# Calculated values of Fermi velocity and net spin moment per atom across crystals that contain platinum

The table below lists the calculated Fermi velocity and net spin moment per atom of 10 crystals that contain platinum. All values were obtained with PBEsol in VASP.

<table>
<tr><th>crystal</th><th>structure</th><th>mean Fermi velocity (×10⁵ m/s)</th><th>net moment per atom (μB)</th></tr>
<tr><td>EuPt3</td><td>Fm-3m</td><td>1.83</td><td>1.62</td></tr>
<tr><td>Co2PtRh</td><td>P2/m</td><td>2.36</td><td>1.15</td></tr>
<tr><td>Co2NiPt</td><td>C2/m</td><td>2.96</td><td>1.09</td></tr>
<tr><td>CoPt</td><td>NiAs type</td><td>3.60</td><td>1.09</td></tr>
<tr><td>AlFePtRh</td><td>Pmmm</td><td>2.83</td><td>0.94</td></tr>
<tr><td>CoNiPt</td><td>Imm2</td><td>3.23</td><td>0.94</td></tr>
<tr><td>CoPdPt</td><td>Imm2</td><td>3.45</td><td>0.88</td></tr>
<tr><td>Ni3Pt</td><td>P4/mmm</td><td>2.38</td><td>0.52</td></tr>
<tr><td>NiPt2Rh</td><td>P3m1</td><td>2.89</td><td>0.47</td></tr>
<tr><td>CoPdPtW</td><td>Pmmm</td><td>2.36</td><td>0.08</td></tr>
</table>

The Fermi velocity ranges from 1.83 ×10⁵ m/s for EuPt3 up to 3.60 ×10⁵ m/s for CoPt. The net spin moment per atom does not follow the Fermi velocity in any evident way across this set.